## Calculated band gap, lattice parameter a, refractive index and lattice parameter b of crystals of space group Pm that contain bromine

The following table holds 6 crystals of space group Pm that contain bromine. For each of them the band gap, lattice parameter a, refractive index and lattice parameter b were calculated with r2SCAN, and the program used was the unnamed code.

```
crystal	band gap (eV)	a (Å)	long-wavelength refractive index	b (Å)
Bi4I3BrO4	2.3	7.547	2.55	4.0464
Bi4IBr3O4	2.6	7.477	2.45	3.9521
CsRb3Pb4Br12	3.2	9.639	1.92	4.5909
Cs4Sn4Br5Cl7	3.2	9.329	1.89	4.3851
Cs3RbPb4Br12	3.3	9.791	1.91	4.6017
Cs4Sn4BrCl11	3.4	9.116	1.85	4.3202
```

If we rank the crystals by lattice parameter b and then by lattice parameter a, the two rankings agree completely. The lattice parameter a is largest for Cs3RbPb4Br12, at 9.791 Å, and smallest for Bi4IBr3O4, at 7.477 Å.